### Density of states near the Fermi level, density and volume per atom of crystals of space group C2/m from calculation

For 12 crystals of space group C2/m, the following table gives the density of states near the Fermi level, density and volume per atom. These values come from calculations with r2SCAN, carried out in VASP 6.6.1. While the other values are calculated, the mean atomic mass simply follows from the chemical formula of each crystal.

| crystal | mean atomic mass (u) | DOS within 0.2 eV of the Fermi level (states/eV per atom) | density (g/cm³) | volume per atom (Å³) |
|---|---|---|---|---|
| S | 32.06 | 0.4 | 2.706 | 19.671 |
| LaAsP2 | 68.94 | 0.4 | 5.323 | 21.509 |
| Ta2Nb3C5 | 70.07 | 0.3 | 10.374 | 11.216 |
| Cu4Ag | 72.41 | 0.3 | 9.470 | 12.697 |
| CoNiRu | 72.90 | 1.1 | 10.257 | 11.802 |
| HfWMo2N4 | 76.28 | 0.3 | 12.086 | 10.480 |
| Zr2Hf3C5 | 77.80 | 0.1 | 10.179 | 12.691 |
| Ta2NbW2C5 | 88.25 | 0.4 | 13.462 | 10.886 |
| Ta3WC4 | 96.84 | 0.3 | 14.603 | 11.012 |
| WAs2 | 111.23 | 0.4 | 10.840 | 17.038 |
| WMo3 | 117.92 | 0.5 | 12.421 | 15.765 |
| PbBi | 208.09 | 0.5 | 10.152 | 34.035 |

The volume per atom ranges from 10.480 Å³ for HfWMo2N4 up to 34.035 Å³ for PbBi, so these two crystals mark the smallest and the largest volume per atom in the table. On the whole, the volume per atom and the density move in opposite directions: where the volume per atom is larger, the density is mostly lower, with some exceptions.

A counterexample is provided by WAs2, whose volume per atom of 17.038 Å³ is larger than the 12.691 Å³ of Zr2Hf3C5, while its density (10.840 g/cm³) is nevertheless higher than the 10.179 g/cm³ of Zr2Hf3C5. Comparing WAs2 with Zr2Hf3C5, we find that WAs2 is denser even though its volume per atom is larger. Its atoms are simply heavier on average, at 111.23 u against 77.80 u, and since density is the mean atomic mass over the volume per atom, this difference in mass outweighs the difference in volume. The 4 crystals that contain carbon have a mean volume per atom of 11.451 Å³, compared with 17.875 Å³ for the remaining ones.